Below are the work function and surface energy of 7 films with (11-20) faces, all computed with r2SCAN+D3(BJ)-ATM using the unnamed code.

```
crystal            crystal structure    film  work function (eV)  surface energy (J/m²)
ThLuAl6(11-20)                 P-6m2  12.6 Å                3.83                  1.557
BP(11-20)                       R-3m   4.8 Å                5.57                  2.350
Bi(11-20)                       R-3m  13.8 Å                4.12                  0.554
VGe2(11-20)                   P6_222   6.3 Å                4.21                  1.602
HfAl(11-20)                  WC type  10.7 Å                3.27                  1.630
Ti2CN(11-20)                    R-3m   9.0 Å                3.55                  3.748
Zr2AuIrSn2(11-20)                R3m   6.8 Å                4.33                  1.975
```

The work function says little about the surface energy in this set of crystals. The highest surface energy belongs to Ti2CN(11-20) at 3.748 J/m², the lowest surface energy to Bi(11-20) at 0.554 J/m².